# Crystals of three elements compared by volume per atom and density

Here we collect calculated volume per atom and density for 7 crystals of three elements. The calculations used PBE and were run in VASP. No calculation was needed for the mean atomic mass, since it follows from the formula.

```
crystal    structure  mean atomic mass (u)  volume per atom (Å³)  density (g/cm³)
PdPtSe2         Pmmm                 114.9                  22.4            8.515
InBiO4           P-1                  64.6                  13.7            7.857
SmBiH3        P4/mmm                  72.5                  16.2            7.415
Si3Bi2Te2      P-3m1                 108.2                  30.1            5.966
SmZn3I2       P4/mmm                 100.0                  31.1            5.344
SiGe2N2       P4/mbm                  40.3                  14.4            4.631
Al3Si2N3        Pmm2                  22.4                  12.6            2.956
```

The volume per atom is largest for SmZn3I2 (31.1 Å³) and smallest for Al3Si2N3 (12.6 Å³). Crystals with a larger volume per atom mostly have a higher mean atomic mass as well, though this is a tendency and not a strict rule. Compare SmZn3I2 with PdPtSe2. Although SmZn3I2 has the larger volume per atom (31.1 Å³ versus 22.4 Å³), its mean atomic mass of 100.0 u is lower than the 114.9 u of PdPtSe2.

With PBE, calculated volumes are usually a little larger than measured, and the densities correspondingly a little too low.